Ionisation energy, electron affinity and band gap of films that contain magnesium: calculated values

This table collects ionisation energy, electron affinity and band gap for 12 films that contain magnesium, all obtained from r2SCAN calculations in VASP. The geometries used here come from an earlier relaxation with PBE.

| crystal | crystal structure | film | ionisation energy (eV) | electron affinity (eV) | band gap (eV) |
|---|---|---|---|---|---|
| Mg2Sn(111) | – | 12 Å, Mg at the surface | 3.46 | 3.01 | 0.4 |
| Mg4SnPb(110) | – | 10 Å, Sn at the surface | 3.72 | 3.39 | 0.3 |
| MgTiN2(001) | Pnma | 7.1 Å | 4.53 | 2.64 | 1.9 |
| MgSiSb2(010) | Pna2_1 | 13.5 Å | 5.11 | 4.14 | 1.0 |
| Mg3Zn2O5(110) | I4/mmm | 6.4 Å | 5.24 | 2.62 | 2.6 |
| CaMgS2(10-10) | R-3m | 6.7 Å | 5.29 | 3.00 | 2.3 |
| Mg5Te2S3(100) | I-4m2 | 8.6 Å | 5.68 | 3.00 | 2.7 |
| MgS(001) | rock salt | 15.7 Å | 5.76 | 2.34 | 3.4 |
| MgSiO3(10-11) | R-3 | 8.0 Å | 5.77 | 1.98 | 3.8 |
| CsMgICl2(11-20) | – | 7 Å, I at the surface | 6.25 | 2.05 | 4.2 |
| MgZnSeS(11-20) | P3m1 | 8.1 Å | 6.40 | 3.28 | 3.1 |
| MgTi2O5(001) | Cmcm | 15.2 Å | 6.41 | 3.86 | 2.6 |

As a rule, the band gap is smaller for the crystals whose electron affinity is larger. Compare MgZnSeS(11-20) and MgTiN2(001). The electron affinity is 3.28 eV for MgZnSeS(11-20) and 2.64 eV for MgTiN2(001), and the band gap is 3.1 eV for MgZnSeS(11-20) and 1.9 eV for MgTiN2(001). The crystal with the larger electron affinity thus has the larger band gap, against the tendency. The electron affinity of Mg2Sn(111), 3.01 eV, is close to that of CaMgS2(10-10), 3.00 eV. Their band gaps differ clearly: 0.4 eV against 2.3 eV. The electron affinity ranges from 1.98 eV for MgSiO3(10-11) to 4.14 eV for MgSiSb2(010).